### Crystals of two elements: longitudinal speed of sound, Poisson's ratio and elastic constant C13

The table below lists the longitudinal speed of sound, Poisson's ratio and elastic constant C13 of 13 crystals of two elements, calculated with PBEsol in VASP.

```
crystal,structure,longitudinal speed of sound (km/s),Poisson's ratio,C13 (GPa)
SO3,R-3c,10.4,0.0869,90.6
Li2Zn,P6/mmm,4.5,0.2529,9.0
RbCl,CsCl type,3.2,0.2587,14.6
CoRh,NiAs type,5.9,0.2806,115.4
LaSi2,I4_1/amd,5.2,0.3027,76.5
CuIr3,P-6m2,5.0,0.3122,194.7
NbRe2,CdI2 type,5.4,0.3200,238.6
Zn3Pd,P-6m2,4.3,0.3475,89.2
AlSb,NiAs type,4.2,0.3570,52.2
GaPt3,I4/mcm,4.3,0.3650,210.3
V2O3,R-3m,6.5,0.3655,52.9
HgS,wurtzite,3.3,0.3786,43.6
Nb2Ge,CdI2 type,5.2,0.3817,140.3
```

The highest Poisson's ratio belongs to Nb2Ge, and the lowest to SO3. In this table, the longitudinal speed of sound and the Poisson's ratio show no clear relation.